Below are 13 films that contain oxygen. Their ionisation energy and surface energy come from calculations with r2SCAN in the unnamed plane-wave code.

\begin{tabular}{lrrrr}
\hline
crystal & crystal structure & film & ionisation energy (eV) & surface energy (J/m²) \\
\hline
Li3Al2GaO6(010) & C2/m & 8.5 Å & 6.3 & 2.17 \\
ZrHfO4(001) & P-42\_1m & 6.4 Å & 6.6 & 1.68 \\
MgO(11-20) & wurtzite & 13.2 Å & 5.9 & 1.55 \\
HfSiO4(110) & I4\_1/amd & 11.7 Å & 8.2 & 1.51 \\
SiGeO4(010) & Cmmm & 15.3 Å & 8.0 & 1.28 \\
PbO2(100) & Pbcn & 5.1 Å & 7.7 & 1.19 \\
Sc2O3(100) & C2/m & 16.9 Å & 6.8 & 1.19 \\
LaTaSiGeO8(100) & I-4m2 & 3.5 Å & 7.0 & 0.97 \\
Na3VO4(100) & I-42m & 7.5 Å & 5.8 & 0.90 \\
Sr3SiO(001) & Pnma & 7.0 Å & 2.0 & 0.60 \\
RbSrCO3F(11-20) & P-6m2 & 5.3 Å & 5.4 & 0.50 \\
CuBiTeO(100) & P4/nmm & 10.0 Å & 3.9 & 0.38 \\
CO2(100) & P4\_12\_12 & 10.2 Å & 9.7 & -0.45 \\
\hline
\end{tabular}

There is no clear trend between surface energy and ionisation energy in this set of crystals. The highest surface energy belongs to Li3Al2GaO6(010), with 2.17 J/m². The lowest surface energy belongs to CO2(100), with -0.45 J/m².